**Computed density and volume per atom for a set of crystals that contain carbon**

The following table contains calculated values of density and volume per atom for 8 crystals that contain carbon. The calculations were carried out in UPET with PET-OMat-S. The column of mean atomic mass was not produced by the calculations. It is simply worked out from the formula.

| crystal | structure | density (g/cm³) | mean atomic mass (u) | volume per atom (Å³) |
|---|---|---|---|---|
| CO2 | P3_221 | 3.281 | 14.7 | 7.424 |
| TaMo2C3 | P-6m2 | 10.496 | 68.1 | 10.781 |
| TaNbPC | P-6m2 | 7.939 | 79.2 | 16.568 |
| HfTaSiC | R3m | 11.186 | 99.9 | 14.828 |
| V2AlC | R3m | 4.861 | 35.2 | 12.030 |
| VWC2 | P3m1 | 8.787 | 64.7 | 12.226 |
| Ta4CN | P312 | 15.150 | 125.0 | 13.697 |
| LiFeC2O6 | R32 | 3.010 | 18.3 | 10.085 |

It can be seen that mean atomic mass and volume per atom mostly rise together: the crystals with a higher mean atomic mass usually have a larger volume per atom. The trend does not hold everywhere. Compared with TaNbPC, Ta4CN has a higher mean atomic mass (125.0 u against 79.2 u), but its volume per atom is smaller (13.697 Å³ against 16.568 Å³). The largest volume per atom in the table is found for TaNbPC (16.568 Å³), and the smallest volume per atom for CO2 (7.424 Å³).

Calculations like these are not able to show that every one of these crystals can be made. A number of them exist only on paper.